The table below lists the reflectance at 589 nm and onset of strong absorption of 10 crystals that contain cadmium, all calculated with HSE06 in VASP.

\begin{tabular}{lrrr}
\hline
crystal & structure & reflectance at 589 nm (\%) & onset of absorption above 10 per μm (eV) \\
\hline
CdCu2SiTe4 & Aem2 & 31.4 & 2.097 \\
CdGeP2 & I-42d & 31.1 & 2.642 \\
CdCu2SiTe4 & I-4 & 31.0 & 2.118 \\
CdCu2SiTe4 & Ama2 & 30.2 & 2.033 \\
CdCu2SiTe4 & I-42m & 29.7 & 2.256 \\
Ba3CdO4 & Amm2 & 12.4 & 3.547 \\
CsCdF3 & cubic perovskite & 4.2 & 7.378 \\
RbCdF3 & cubic perovskite & 3.3 & 7.269 \\
KCdF3 & cubic perovskite & 2.9 & 7.107 \\
NaCdF3 & cubic perovskite & 2.2 & 6.663 \\
\hline
\end{tabular}

CdCu2SiTe4 (Aem2) has the highest reflectance at 589 nm here, 31.4 %, while NaCdF3 has the lowest reflectance at 589 nm, 2.2 %. Crystals with a higher reflectance at 589 nm mostly have a lower onset of strong absorption. Not every pair fits. CsCdF3 has a reflectance at 589 nm of 4.2 % and NaCdF3 one of 2.2 %, so the reflectance at 589 nm of CsCdF3 is higher, but the onset of strong absorption of CsCdF3 is higher: 7.378 eV, compared with 6.663 eV for NaCdF3.